The table lists 7 crystals of space group P6_3/mmc with their band gaps, calculated with HSE06 in the unnamed code. The mean atomic mass requires no calculation beyond the formula.

<table>
<tr><th>crystal</th><th>band gap (eV)</th><th>mean atomic mass (u)</th></tr>
<tr><td>N</td><td>9.4</td><td>14.01</td></tr>
<tr><td>KCl</td><td>6.0</td><td>37.27</td></tr>
<tr><td>KBr</td><td>5.3</td><td>59.50</td></tr>
<tr><td>RbBr</td><td>5.2</td><td>82.69</td></tr>
<tr><td>BaTe</td><td>2.7</td><td>132.47</td></tr>
<tr><td>PbTe</td><td>1.6</td><td>167.40</td></tr>
<tr><td>SnTe</td><td>0.8</td><td>123.16</td></tr>
</table>

N has the largest band gap (9.4 eV) and SnTe the smallest band gap (0.8 eV). The band gap and the mean atomic mass tend to move in opposite directions.

BaTe and SnTe run against this. BaTe has the larger band gap (2.7 eV against 0.8 eV), but its mean atomic mass, 132.47 u, is higher than the 123.16 u of SnTe. Averaged over the 3 crystals that contain tellurium, the band gap is 1.7 eV. Over the remaining crystals it is 6.5 eV.